A table of 13 crystals that contain antimony is given below, with the shear modulus, mean nearest-neighbour distance, formation energy and bulk modulus of each. These quantities were computed with PET-OMAD-S, and UPET 0.3.1 was used for the calculations.

```
crystal,structure,shear modulus (GPa),mean nearest-neighbour distance (Å),formation energy (eV/atom),bulk modulus (GPa)
Tl2CdSnSb4,Cm,17,2.8169,0.0955,38.4
GeSn3Sb4,P-3m1,24,2.9928,0.0504,54.8
Zn2SiSnSb4,I-4,25,2.6311,0.0165,50.9
B6SbP2N3,P31m,101,1.7169,0.0100,193.1
Ga4Bi2SbP,I-42m,25,2.5092,-0.0586,49.5
In4Sb2AsP,P-42m,22,2.6518,-0.1074,48.4
GaHgSbTe,R3m,18,2.6763,-0.1327,43.2
AlIn3SbAs3,Pmm2,26,2.5739,-0.1935,53.2
AlIn2SbAs2,I-4m2,23,2.5972,-0.1956,51.4
Al4Ga2Sb3As3,Cm,31,2.5065,-0.2329,55.9
Mg4Cu4SnSb3,P-43m,40,2.6587,-0.2704,68.8
Sc3SbTe5Se,Cm,18,2.8202,-0.9555,25.8
SrCaSbI,Pmmm,18,3.1608,-1.2862,32.3
```

The highest formation energy in the table is found for Tl2CdSnSb4 (0.0955 eV/atom), and the lowest formation energy for SrCaSbI (-1.2862 eV/atom). If the bulk modulus and the formation energy of the crystals are compared, no clear pattern is found.